Here are 15 point defects in crystals that contain germanium. For each one we give the outward shift of the neighbours and maximum shift of a host atom, calculated with PBE in VASP.

```
crystal     crystal structure                                                             defect  mean outward shift of neighbours (Å)  max. shift of a host atom (Å)
SrSc2HfGe2               I4mm                                Sc-on-Sr antisite, cell of 30 atoms                                 -0.22                           0.30
Si5Ge2SnC4               P3m1                          C vacancy (site 3 of 4), cell of 35 atoms                                 -0.19                           1.12
SiGeSnN4               P2_1/m                                 N-on-Ge antisite, cell of 28 atoms                                 -0.09                           0.47
Si2Ge                    C2/m                                Si-on-Ge antisite, cell of 36 atoms                                 -0.04                           0.04
HfGeSn2O8                Imm2                  Hf-on-Sn antisite (site 1 of 2), cell of 36 atoms                                 -0.01                           0.02
Si2Ge3SnN8                 Pm                         Ge vacancy (site 1 of 3), cell of 27 atoms                                 -0.01                           0.33
TiGeO4                P-42_1m                O vacancy (next to 2 Ge and 1 Ti), cell of 23 atoms                                  0.00                           0.37
Co4Si3Ge                   R3  Si-on-Co antisite (next to 6 Co, 1 Ge and 6 Si), cell of 32 atoms                                  0.02                           0.19
Ge2SiN4                 I-42d                                       Ge vacancy, cell of 27 atoms                                  0.06                           0.12
SiGe3O8                  Immm                         Ge vacancy (site 2 of 2), cell of 35 atoms                                  0.08                           0.11
Si5GeN8                   I-4                  Ge-on-Si antisite (site 2 of 2), cell of 28 atoms                                  0.09                           0.10
Si2GeSn3N8                 Pm                         Si vacancy (site 2 of 2), cell of 27 atoms                                  0.14                           0.33
ZrHfGe2O8                 I-4                  Hf-on-Ge antisite (site 2 of 2), cell of 24 atoms                                  0.17                           0.18
SnGeSiC                 P-4m2                                Sn-on-Si antisite, cell of 32 atoms                                  0.21                           0.28
Si4GeC3                 P-43m                                 Si-on-C antisite, cell of 32 atoms                                  0.31                           0.33
```

In this table, the outward shift of the neighbours and the maximum shift of a host atom show no clear relation. The maximum shift of a host atom spans a range from 0.02 Å for the Hf-on-Sn antisite in HfGeSn2O8 to 1.12 Å for the C vacancy in Si5Ge2SnC4. The 3 crystals that contain carbon have a mean maximum shift of a host atom of 0.58 Å. For the others the mean is 0.21 Å.